**Computed density of states near the Fermi level and maximum atomic spin moment of crystals that contain nitrogen**

Calculated values of density of states near the Fermi level and maximum atomic spin moment follow for 16 crystals that contain nitrogen. Method: LDA. Program: SIESTA 5.4.2. Geometry relaxation was done with a different method, PBE, before these calculations. The calculations do not give the mean atomic mass. The formula fixes it.

| crystal | structure | mean atomic mass (u) | DOS within 0.2 eV of the Fermi level (states/eV per atom) | max. spin moment of an atom (μB) |
|---|---|---|---|---|
| Ti2CrN3 | Immm | 31.6 | 0.4 | 1.98 |
| Zr2VMoN4 | P4mm | 48.2 | 0.7 | 0.92 |
| TaCrN2 | P3m1 | 65.2 | 0.5 | 1.52 |
| Mn3CoN | R3m | 47.6 | 1.5 | 0.00 |
| Zr2TiVN4 | P4mm | 42.2 | 0.6 | 0.63 |
| Mn3GaN | Pm-3m | 49.7 | 0.7 | 1.01 |
| Nb2CrN3 | Immm | 46.6 | 0.6 | 2.36 |
| HfCr2N3 | I4/mmm | 54.1 | 0.5 | 2.58 |
| CoNi3N | R3m | 49.8 | 1.1 | 0.27 |
| Al3CoN | R3m | 30.8 | 0.7 | 0.00 |
| Y2Mn2N3Cl3 | P-6m2 | 43.6 | 0.2 | 4.09 |
| Ti2TaCN2 | P3m1 | 52.8 | 0.8 | 0.00 |
| Zr2HfVN4 | P4mm | 58.5 | 0.5 | 1.25 |
| HfTiCrN3 | P3m1 | 53.4 | 0.4 | 2.08 |
| Ti2CrN3 | I4/mmm | 31.6 | 0.4 | 2.13 |
| TiMoN2 | P3m1 | 43.0 | 0.4 | 0.00 |

For crystals that contain cobalt (3 of them), the average maximum atomic spin moment is 0.09 μB. For the others it is 1.58 μB. Crystals with a larger maximum atomic spin moment mostly have a lower density of states near the Fermi level.

An exception: Nb2CrN3 has a larger maximum atomic spin moment than TiMoN2 (2.36 μB, 0.00 μB), but a higher density of states near the Fermi level (0.6 states/eV per atom, 0.4 states/eV per atom). HfCr2N3 and Ti2CrN3 (Immm) are another exception. HfCr2N3 has the larger maximum atomic spin moment (2.58 μB against 1.98 μB), but its density of states near the Fermi level is higher (0.5 states/eV per atom against 0.4 states/eV per atom).